# Band gap, electron affinity and ionisation energy of films that contain boron

The band gap, electron affinity and ionisation energy given here for 11 films that contain boron come from r2SCAN calculations in VASP. The structures used here are those relaxed with PBE.

```
crystal             crystal structure                   film  band gap (eV)  electron affinity (eV)  ionisation energy (eV)
BN(110)                   zinc blende                  3.8 Å            1.0                    5.44                   6.485
B2AsN(010)                       C2/m                  5.3 Å            0.4                    5.06                   5.458
B2SbP(11-20)                     P3m1                  8.7 Å            0.5                    4.49                   4.984
B2PN(11-20)                       R3m                  8.7 Å            0.6                    4.45                   5.005
AlGa2B2P5(11-20)                  R3m                  7.2 Å            1.2                    4.36                   5.538
GaBPN(11-20)                      R3m                  9.6 Å            1.2                    4.09                   5.270
Al2GaB3P3N3(10-10)               P31m                  4.8 Å            1.8                    3.82                   5.592
LiGeBO4(100)                      I-4                 11.4 Å            3.9                    3.63                   7.578
AlBN2(11-20)                      R3m                  7.2 Å            2.3                    2.71                   5.014
Sc3Al2BN6(11-20)                    –  9 Å, B at the surface            1.1                    2.67                   3.777
LaBO3(010)                     P2_1/m                 10.3 Å            4.3                    2.34                   6.676
```

The band gap is largest for LaBO3(010) and smallest for B2AsN(010), at 4.3 eV and 0.4 eV. Band gap and electron affinity tend to run opposite ways: a larger band gap mostly means a smaller electron affinity. The tendency fails for Al2GaB3P3N3(10-10) compared with Sc3Al2BN6(11-20): band gap 1.8 eV against 1.1 eV, yet electron affinity 3.82 eV against 2.67 eV, so its electron affinity is larger despite its larger band gap. Of the crystals, 7 contain nitrogen. Their mean band gap is 1.2 eV, against 2.5 eV for the rest.